Computed mean nearest-neighbour distance, maximum zone-centre phonon frequency without LO shift, bulk modulus and shear modulus of crystals that contain indium

The table below lists mean nearest-neighbour distance, maximum zone-centre phonon frequency without LO shift, bulk modulus and shear modulus for 11 crystals that contain indium, all calculated with SevenNet-l3i5 in SevenNet.

| crystal | mean nearest-neighbour distance (Å) | max. phonon at Γ, no LO shift (cm⁻¹) | bulk modulus (GPa) | shear modulus (GPa) |
|---|---|---|---|---|
| Ti3InO6 (R3) | 2.00 | 542.32 | 117 | 46.0 |
| HfZnIn2O6 (P-6m2) | 2.06 | 683.93 | 146 | 31.9 |
| MgZnIn4O8 (F-43m) | 2.10 | 559.22 | 137 | 55.9 |
| Sc3In5N8 (P-42m) | 2.13 | 590.72 | 126 | 43.6 |
| Y3Sc2InN6 (Cm) | 2.32 | 586.78 | 164 | 98.7 |
| Zr3Ti3In2C2 (P-4m2) | 2.36 | 562.55 | 139 | 56.8 |
| Sc3InN (Pm-3m) | 2.42 | 341.47 | 92 | 57.6 |
| ScAlGaInSe6 (R3) | 2.61 | 256.57 | 60 | 17.4 |
| AlIn2SbAs2 (Imm2) | 2.64 | 317.01 | 50 | 20.4 |
| In5As4P (Cm) | 2.64 | 303.45 | 50 | 23.4 |
| InCuAu (Cmcm) | 2.74 | 168.25 | 97 | 13.8 |

- Of all the crystals listed, HfZnIn2O6 has the highest maximum zone-centre phonon frequency without LO shift (683.93 cm⁻¹) and InCuAu the lowest (168.25 cm⁻¹).
- Sorting by bulk modulus mostly sorts by maximum zone-centre phonon frequency without LO shift as well: crystals with a higher bulk modulus generally show a higher maximum zone-centre phonon frequency without LO shift.
- The trend breaks for InCuAu and AlIn2SbAs2. With 97 GPa against 50 GPa, the bulk modulus of InCuAu is higher, while its maximum zone-centre phonon frequency without LO shift of 168.25 cm⁻¹ is lower than the 317.01 cm⁻¹ of AlIn2SbAs2.
- Another exception is Zr3Ti3In2C2 compared with Sc3In5N8. Zr3Ti3In2C2 has the higher bulk modulus (139 GPa against 126 GPa), yet its maximum zone-centre phonon frequency without LO shift of 562.55 cm⁻¹ is lower than the 590.72 cm⁻¹ of Sc3In5N8.
- Taking the 3 crystals that contain oxygen as one group, their mean maximum zone-centre phonon frequency without LO shift is 595.16 cm⁻¹, while the rest of the table averages 390.85 cm⁻¹.